Results for crystals of four elements (linear thermal expansion coefficient at 300 K, Debye temperature and volume per atom)

What follows are calculated linear thermal expansion coefficient at 300 K, Debye temperature and volume per atom for 10 crystals of four elements. I did the calculations in UPET 0.3.1 at the PET-OMAD-S level.

| crystal | structure | linear thermal expansion at 300 K (×10⁻⁶/K) | elastic Debye temperature (K) | volume per atom (Å³) |
|---|---|---|---|---|
| ZrTaCN | P4/mmm | 6 | 530 | 11.36 |
| K4CdAsP | R3m | 33 | 176 | 36.20 |
| HfTi2CN2 | I4/mmm | 7 | 675 | 10.35 |
| GaBPN | P3m1 | 4 | 720 | 11.69 |
| Zr2TaC2N | P-3m1 | 6 | 590 | 11.76 |
| Zr2SiGeO8 | I-4 | 5 | 624 | 10.09 |
| Hf2SiGeS2 | P-4m2 | 8 | 394 | 16.55 |
| Tl2Bi2Te3Se | Cm | 21 | 145 | 32.30 |
| CsRb3Pd2C4 | Cm | 25 | 202 | 26.40 |
| MgZn2Se2S | I-4m2 | 7 | 272 | 22.42 |

Where the Debye temperature is higher, the volume per atom is mostly smaller. I'd point out GaBPN and Zr2SiGeO8 as a counterexample. GaBPN has a Debye temperature of 720 K and Zr2SiGeO8 one of 624 K, while their volumes per atom are 11.69 Å³ and 10.09 Å³, so the volume per atom of GaBPN is larger. The Debye temperature ranges from 145 K for Tl2Bi2Te3Se up to 720 K for GaBPN.